Calculated values of densities follow for 12 crystals of two elements. Method: PBE. Program: VASP 6.6.1. The mean atomic mass comes from the formula, not from the calculations.

| crystal | density (g/cm³) | mean atomic mass (u) |
|---|---|---|
| Si3O (Cu3Au type) | 3.182 | 25.1 |
| Ti2O (Pn-3m) | 4.085 | 37.2 |
| Ti4C (Pm-3m) | 4.475 | 40.7 |
| ZrAl2 (P1) | 4.305 | 48.4 |
| Si2I (Pnnm) | 3.780 | 61.0 |
| ScAs4 (I4/m) | 5.678 | 68.9 |
| ZnSe (P4/mmm) | 3.732 | 72.2 |
| Si3Bi (Cmmm) | 5.958 | 73.3 |
| TiPd (P4/mmm) | 8.212 | 77.1 |
| CdSe4 (Pmm2) | 3.851 | 85.7 |
| In3P (P6/mmm) | 6.264 | 93.9 |
| Rb3Ba (I4/mmm) | 1.951 | 98.4 |

No clear pattern links the density to the mean atomic mass among these crystals. The lowest density is that of Rb3Ba, 1.951 g/cm³. The highest is that of TiPd, 8.212 g/cm³.